We start with 8 crystals of space group P4/mmm that contain oxygen. Their longitudinal speed of sound and Poisson's ratio were calculated with PBEsol in the unnamed code, and the table shows the results.

| crystal | longitudinal speed of sound (km/s) | Poisson's ratio |
|---|---|---|
| Ca3MgO4 | 8.2 | 0.22 |
| NaLaHf2O6 | 6.2 | 0.29 |
| Ba4Zr3SnO12 | 6.7 | 0.25 |
| Sr2HfNbO6 | 6.7 | 0.29 |
| Ti2Pb2O5 | 4.9 | 0.29 |
| SrAgO2 | 5.2 | 0.29 |
| SiGePb6O2 | 3.1 | 0.34 |
| Ba2NbInO6 | 6.2 | 0.26 |

At one end of the range is SiGePb6O2, whose Poisson's ratio is highest in the table at 0.34, and at the other end is Ca3MgO4, whose Poisson's ratio is lowest, at 0.22. If you sort the table by longitudinal speed of sound, you will find that a higher longitudinal speed of sound generally means a lower Poisson's ratio. One exception is worth pointing out: Sr2HfNbO6 has a higher longitudinal speed of sound than Ba2NbInO6 (6.7 km/s against 6.2 km/s), but its Poisson's ratio is higher, 0.29 compared with 0.26.